# Table of maximum zone-centre phonon frequency without LO shift, minimum direct gap and basal-plane lattice thermal conductivity at 300 K for crystals of space group P3m1

All values in the table were calculated with r2SCAN in the unnamed plane-wave code and give the maximum zone-centre phonon frequency without LO shift, minimum direct gap and basal-plane lattice thermal conductivity at 300 K of 18 crystals of space group P3m1.

```
crystal      max. phonon at Γ, no LO shift (cm⁻¹)  minimum direct gap (eV)  basal-plane lattice thermal conductivity at 300 K (W/(m K))
HgCdTe2                                       139                     0.19                                                         1.40
AlGa2InSb4                                    321                     0.27                                                        18.05
Al2GaInSb4                                    324                     0.28                                                        19.21
Cd2HgSe3                                      188                     0.30                                                         1.76
Cd3HgSe4                                      192                     0.48                                                         2.09
AlGa2InAs4                                    369                     0.71                                                        24.72
BeCd5Te4Se2                                   451                     0.72                                                         3.43
Cd3Se2S                                       288                     1.12                                                         6.74
ZnCd3Te4                                      179                     1.18                                                         4.09
Cd2SeS                                        261                     1.22                                                         7.53
Zn5HgSe2S4                                    335                     1.32                                                         3.82
Ga4AsP3                                       382                     1.39                                                        54.12
AlGa2InP4                                     449                     1.43                                                        47.30
Al2Ga4As3P3                                   444                     1.44                                                        47.13
AlIn3P4                                       431                     1.53                                                        41.15
Mg2ZnCdTe4                                    280                     1.65                                                         5.83
AlIn2P3                                       434                     1.68                                                        36.55
Zn3Se2S                                       331                     1.97                                                        15.06
```

Ga4AsP3 has the highest basal-plane lattice thermal conductivity at 300 K in the table (54.12 W/(m K)), and HgCdTe2 has the lowest basal-plane lattice thermal conductivity at 300 K (1.40 W/(m K)). In general, the basal-plane lattice thermal conductivity at 300 K is higher for crystals whose maximum zone-centre phonon frequency without LO shift is higher. BeCd5Te4Se2 runs against this tendency: its maximum zone-centre phonon frequency without LO shift is higher than that of Al2GaInSb4 (451 cm⁻¹ vs. 324 cm⁻¹), but its basal-plane lattice thermal conductivity at 300 K is lower (3.43 W/(m K) vs. 19.21 W/(m K)). The basal-plane lattice thermal conductivity at 300 K drops at each step along AlGa2InP4 47.30 W/(m K), AlGa2InAs4 24.72 W/(m K), AlGa2InSb4 18.05 W/(m K), in which one element moves down its group.